Effective electron mass and minimum direct gap calculated for crystals of space group P-6m2 that contain sulfur

Listed here are 7 crystals of space group P-6m2 that contain sulfur together with their effective electron mass and minimum direct gap, which were obtained from GLLB-SC calculations in GPAW. Before these calculations, the structures had been relaxed with PBE+D3(BJ). The column of mean atomic masses is derived from the formulas rather than computed.

| crystal | electron mass (mₑ) | minimum direct gap (eV) | mean atomic mass (u) |
|---|---|---|---|
| In2SeS | 0.1 | 1.21 | 85 |
| Ga2SeS | 0.2 | 1.91 | 63 |
| WSeS | 0.4 | 0.49 | 98 |
| WMoS4 | 0.6 | 1.85 | 68 |
| MoSeS | 0.6 | 1.11 | 69 |
| WMo3S8 | 0.6 | 1.89 | 61 |
| WMoSe2S2 | 0.6 | 0.87 | 84 |

There is a general tendency for the mean atomic mass to be lower where the minimum direct gap is larger. Compared with MoSeS, In2SeS has a larger minimum direct gap (1.21 eV vs. 1.11 eV) and still a higher mean atomic mass (85 u vs. 69 u), contrary to the trend. Across the table, the minimum direct gap ranges from 0.49 eV for WSeS to 1.91 eV for Ga2SeS.